**Point defects in crystals that contain molybdenum, with calculated maximum shift of a host atom and gap between filled and empty levels**

Listed below are 10 point defects in crystals that contain molybdenum together with their maximum shift of a host atom and gap between filled and empty levels. The values come from PBE+D3(BJ) calculations performed in VASP.

| crystal | crystal structure | defect | max. shift of a host atom (Å) | gap between filled and empty levels (eV) |
|---|---|---|---|---|
| WMoSe2S2 | Pm | Mo vacancy (next to 2 S and 4 Se), cell of 23 atoms | 0.396 | 0.00 |
| WMoTeS3 | P3m1 | Te-on-Mo antisite (next to 3 S and 3 Te), cell of 36 atoms | 0.355 | 0.00 |
| WMo3Se8 | P-6m2 | Se-on-Mo antisite (site 2 of 2), cell of 36 atoms | 0.192 | 0.00 |
| Mo2TeSe3 | P3m1 | Li interstitial, cell of 25 atoms | 0.097 | 0.00 |
| WMoSe4 | P-3m1 | Se vacancy (site 2 of 4), cell of 35 atoms | 0.089 | 0.70 |
| WMoSe3S | P3m1 | Se vacancy (site 1 of 3), cell of 23 atoms | 0.044 | 0.00 |
| Mo4Se3S5 | Pm | Se-on-S antisite (site 4 of 5), cell of 24 atoms | 0.027 | 0.65 |
| WMoP2Cl2 | P3m1 | Mo-on-W antisite, +2.25% biaxial strain in the (0001) plane, cell of 24 atoms | 0.014 | 0.38 |
| W3MoSe2S6 | P3m1 | Mo-on-W antisite (site 1 of 3), cell of 36 atoms | 0.005 | 0.72 |
| WMoS4 | P-6m2 | W-on-Mo antisite, cell of 24 atoms | 0.005 | 0.81 |

There is a general tendency for the maximum shift of a host atom to decrease as the gap between filled and empty levels increases, with some departures from it. The trend does not hold for the Se vacancy in WMoSe4 and the Mo-on-W antisite in WMoP2Cl2. Although the gap between filled and empty levels of the Se vacancy in WMoSe4 is larger (0.70 eV compared with 0.38 eV), its maximum shift of a host atom of 0.089 Å is larger than the 0.014 Å of the Mo-on-W antisite in WMoP2Cl2.